The table below gives the effective electron masses of 9 crystals of space group P4/mmm, calculated with PBE in CP2K. Keep in mind that the structures were not relaxed with the same method: the relaxation was done with PBEsol. Do not confuse the mean atomic mass with the calculated values. It is taken from the formula.

```
crystal,mean atomic mass (u),electron mass (mₑ)
CsRbGe2Cl6,57.6,0.1
CsRbPb2I6,139.4,0.1
ScAlBi2O6,58.6,0.2
CsRbPb2Br6,111.2,0.2
CsRbPb2Cl6,84.5,0.3
Sr2ZrSnO6,48.1,0.3
Ca2TiSiO6,25.2,0.5
Ca2ZrTiO6,31.5,0.6
Ba2TiSnO6,53.7,0.7
```

Here is a clean trend down a group: CsRbPb2Cl6 0.3 mₑ, CsRbPb2Br6 0.2 mₑ, CsRbPb2I6 0.1 mₑ. The effective electron mass falls with each step. A larger effective electron mass usually goes with a lower mean atomic mass in this table. This is a tendency, and it has exceptions. A counterexample is CsRbPb2Br6, which has a larger effective electron mass than CsRbGe2Cl6 (0.2 mₑ against 0.1 mₑ) and still a mean atomic mass that is higher (111.2 u against 57.6 u). Ba2TiSnO6 and Ca2TiSiO6 likewise do not follow the tendency. With 0.7 mₑ, Ba2TiSnO6 has the larger effective electron mass (compared with 0.5 mₑ for Ca2TiSiO6), but the mean atomic mass of Ba2TiSnO6 is higher, 53.7 u as opposed to 25.2 u.

A word of caution: whether all of these crystals can be made is not something these calculations reveal. Some exist only on paper.